This table holds calculated values, not measured ones: the volume per atom and formation energy of 8 crystals of space group Cmmm that contain oxygen, obtained with PBEsol in the unnamed code. Unlike the other columns, the mean atomic mass follows from the formula alone.

| crystal | volume per atom (Å³) | formation energy (eV/atom) | mean atomic mass (u) |
|---|---|---|---|
| NbSi3O8 | 8.81 | −2.01 | 25.4 |
| Hf3GeO8 | 10.33 | −2.86 | 61.3 |
| Hf3SnO8 | 10.77 | −2.99 | 65.2 |
| ErWO4 | 12.85 | −2.62 | 69.2 |
| NbGe3O8 | 9.52 | −1.52 | 36.6 |
| Hf3TiO8 | 10.31 | −3.32 | 59.3 |
| Sr3Ca3V4O14 | 11.64 | −2.86 | 33.8 |
| LuWO4 | 12.43 | −2.65 | 70.5 |

As a tendency, the volume per atom and the mean atomic mass rise together in this table. Compare Sr3Ca3V4O14 with Hf3GeO8. Although Sr3Ca3V4O14 has the larger volume per atom, 11.64 Å³ against 10.33 Å³, its mean atomic mass of 33.8 u is lower than that of Hf3GeO8, 61.3 u. The largest volume per atom in the table belongs to ErWO4, at 12.85 Å³, and the smallest to NbSi3O8, at 8.81 Å³.